Calculated formation energy, density and mean nearest-neighbour distance of crystals of space group R3m that contain iridium

For 6 crystals of space group R3m that contain iridium, the formation energy, density and mean nearest-neighbour distance given here were calculated with LDA, using VASP. The column giving the mean atomic mass follows from the formula and therefore carries no computational uncertainty.

```
crystal,formation energy (eV/atom),density (g/cm³),mean atomic mass (u),mean nearest-neighbour distance (Å)
MgIrAs2,0.05,6.691,92,2.391
Hf2AgIrSn2,-0.54,11.931,149,2.675
TaCuIr3W,0.00,19.063,167,2.539
AgPtIr3,0.16,20.134,176,2.690
La2CeIr9,-0.51,16.790,179,2.731
LaCe2Ir9,-0.52,16.985,179,2.730
```

With 2.731 Å, La2CeIr9 shows the largest mean nearest-neighbour distance of the set, while MgIrAs2, with 2.391 Å, shows the smallest. Taken as a whole, the data suggest that a larger mean nearest-neighbour distance is usually accompanied by a higher mean atomic mass. The tendency does not hold for Hf2AgIrSn2 and TaCuIr3W. With a mean nearest-neighbour distance of 2.675 Å, Hf2AgIrSn2 exceeds TaCuIr3W (2.539 Å) in this respect, but its mean atomic mass of 149 u is lower than that of TaCuIr3W, which is 167 u.

The volumes obtained with LDA typically fall short of measured ones by a small amount. The densities are correspondingly slightly too high.